Calculated mean nearest-neighbour distance, band gap and surface energy of films that contain magnesium

Using PBEsol in VASP, we calculate the mean nearest-neighbour distance, band gap and surface energy for each of 7 films that contain magnesium. The table shows the values.

\begin{tabular}{lrrrrr}
\hline
crystal & crystal structure & film & mean nearest-neighbour distance (Å) & band gap (eV) & surface energy (J/m²) \\
\hline
MgGeO3(001) & C2/m & 6.2 Å & 1.88 & 2.97 & 0.63 \\
Mg3Zn2O5(010) & Immm & 4.2 Å & 2.11 & 2.35 & 0.90 \\
MgNi(110) & CsCl type & 8.5 Å & 2.56 & 0.00 & 1.30 \\
MgAl2AgAu2(10-10) & P-3m1 & 3.9 Å & 2.59 & 0.00 & 1.27 \\
Mg4GaBi(11-20) & R-3m & 4.7 Å & 2.70 & 0.17 & 0.59 \\
MgCdAg2(110) & Heusler & 7.0 Å & 2.83 & 0.00 & 0.95 \\
MgAl(001) & P2/m & 15.1 Å & 2.88 & 0.00 & 0.62 \\
\hline
\end{tabular}

Of all entries, MgAl(001) shows the largest mean nearest-neighbour distance (2.88 Å) and MgGeO3(001) the smallest mean nearest-neighbour distance (1.88 Å). Sorting the rows by band gap shows that the mean nearest-neighbour distance mostly drops along the way, so a larger band gap tends to mean a smaller mean nearest-neighbour distance. Mg4GaBi(11-20) and MgNi(110) go against this tendency. The band gap of Mg4GaBi(11-20) is larger (0.17 eV against 0.00 eV), yet its mean nearest-neighbour distance is larger (2.70 Å against 2.56 Å).